**Volume per atom and density of states near the Fermi level of crystals that contain vanadium**

Calculated volume per atom and density of states near the Fermi level are tabulated for 11 crystals that contain vanadium. Calculations were done with LDA in SIESTA. The mean atomic mass is given by the chemical formula alone and was not calculated.

| crystal | structure | volume per atom (Å³) | mean atomic mass (u) | DOS within 0.2 eV of the Fermi level (states/eV per atom) |
|---|---|---|---|---|
| VB2 | P6/mmm | 7.57 | 24.19 | 0.38 |
| VMo2N3 | R32 | 9.32 | 47.48 | 0.49 |
| VWO5 | Amm2 | 12.08 | 44.97 | 0.41 |
| V6SbN2 | P312 | 12.82 | 50.60 | 0.84 |
| VSiGe | F222 | 13.15 | 50.55 | 0.60 |
| V6BiN2 | P312 | 13.19 | 60.29 | 0.87 |
| V3Mo | P4/mmm | 13.24 | 62.19 | 1.39 |
| TiNbVMoSi4 | Pmm2 | 14.17 | 50.00 | 0.53 |
| TaVH2S6 | R3 | 14.60 | 42.63 | 0.31 |
| Na4VO4 | I-4 | 16.83 | 22.99 | 0.20 |
| V3Se4 | C2/m | 17.14 | 66.96 | 0.54 |

Of all entries, V3Se4 has the largest volume per atom (17.14 Å³) and VB2 the smallest (7.57 Å³). The volume per atom and the mean atomic mass vary independently of each other in this set, as far as can be seen.